### Band gaps of crystals of space group Imm2 that contain aluminium

The table lists the band gaps of 15 crystals of space group Imm2 that contain aluminium, calculated with PBE in Quantum ESPRESSO. The crystal structures had been relaxed beforehand with a different method, PBEsol. The column for mean atomic mass is derived from the formula, not from the calculations. Band gaps calculated with PBE are usually smaller than measured ones. The calculations say nothing about whether each of these crystals can be made. Several exist only on paper.

\begin{tabular}{lrr}
\hline
crystal & mean atomic mass (u) & band gap (eV) \\
\hline
Al3SbAs2 & 58.76 & 1.1 \\
AlGaInAs3 & 72.72 & 0.5 \\
Sc2AlGaInN5 & 37.15 & 1.5 \\
AlIn2SbN2 & 67.73 & 0.0 \\
AlIn2N3 & 49.77 & 0.6 \\
AlGa2As3 & 65.20 & 0.9 \\
Al3GaInP5 & 42.04 & 1.4 \\
Sc2Al2InN5 & 32.87 & 1.4 \\
Sc2Al2GaAs5 & 58.82 & 1.1 \\
AlIn2SbP2 & 73.39 & 0.3 \\
Sc2Al2GaSb5 & 82.24 & 0.8 \\
Sc2Al2GaN5 & 28.36 & 2.6 \\
Ti3TaAl8 & 45.03 & 0.0 \\
ScAlInN3 & 38.13 & 1.9 \\
Sc2Al2GaP5 & 36.85 & 1.2 \\
\hline
\end{tabular}

Crystals with a higher mean atomic mass tend to have a smaller band gap. A departure from this pattern appears for Sc2Al2GaSb5 and Ti3TaAl8. The mean atomic mass is higher for Sc2Al2GaSb5 (82.24 u) than for Ti3TaAl8 (45.03 u), yet the band gap is larger for Sc2Al2GaSb5 (0.8 eV) than for Ti3TaAl8 (0.0 eV).

The mean band gap is 1.5 eV among the 7 crystals that contain scandium and 0.6 eV among the others. The series Sc2Al2GaN5 2.6 eV, Sc2Al2GaP5 1.2 eV, Sc2Al2GaAs5 1.1 eV, Sc2Al2GaSb5 0.8 eV replaces one element by the next one down its group. The band gap falls with each replacement.